For 13 crystals with the wurtzite structure, this entry gives minimum direct gaps as obtained from r2SCAN calculations in GPAW. The geometries used here come from an earlier relaxation with PBEsol. Being fixed by the formula, the mean atomic mass is listed for reference and was not calculated.

| crystal | minimum direct gap (eV) | mean atomic mass (u) |
|---|---|---|
| InSb | 0.162 | 118.29 |
| GaSb | 0.465 | 95.74 |
| SnC | 1.257 | 65.36 |
| AlSb | 1.436 | 74.37 |
| BSb | 1.563 | 66.28 |
| ZnTe | 1.954 | 96.49 |
| AlAs | 2.287 | 50.95 |
| BAs | 2.464 | 42.87 |
| ZnS | 2.865 | 48.72 |
| AlP | 2.925 | 28.98 |
| MgTe | 3.225 | 75.95 |
| SiC | 4.493 | 20.05 |
| AlN | 4.906 | 20.49 |

The minimum direct gap ranges from 0.162 eV for InSb to 4.906 eV for AlN. In most cases, a crystal whose minimum direct gap is larger has a lower mean atomic mass. MgTe runs against this tendency: its minimum direct gap of 3.225 eV is larger than that of AlAs (2.287 eV), yet its mean atomic mass, 75.95 u, is higher than the 50.95 u of AlAs. Replacing one element by the next in its group lowers the minimum direct gap at each step: AlN 4.906 eV, AlP 2.925 eV, AlAs 2.287 eV, AlSb 1.436 eV. The 4 crystals that contain antimony have a mean minimum direct gap of 0.906 eV. The others average 2.931 eV.